Calculated mean nearest-neighbour distance and formation energy for crystals of space group C2/m that contain selenium

We calculated the mean nearest-neighbour distance and formation energy of 10 crystals of space group C2/m that contain selenium with LDA in CP2K. The table gives the values.

```
crystal	mean nearest-neighbour distance (Å)	formation energy (eV/atom)
Mo2SeS3	2.40	-0.998
Mg3Te2Se	2.84	-0.913
ScSbTe2Se	2.82	-0.787
MoTeSe	2.57	-0.434
Sn6Te5Se	3.04	-0.259
Sn2TeSe3	2.74	-0.248
Bi4Te3Se3	2.94	-0.237
Zn6Te5Se	2.70	-0.200
Ge6Te3Se2S	2.77	-0.138
SbAsTe2Se	2.83	-0.108
```

No clear connection between the mean nearest-neighbour distance and the formation energy was found in this set. A nearly equal mean nearest-neighbour distance did not mean a similar formation energy: Mg3Te2Se (2.84 Å) and SbAsTe2Se (2.83 Å) gave a formation energy of −0.913 eV/atom and −0.108 eV/atom, respectively. The highest formation energy in the table was found for SbAsTe2Se (−0.108 eV/atom), the lowest formation energy for Mo2SeS3 (−0.998 eV/atom).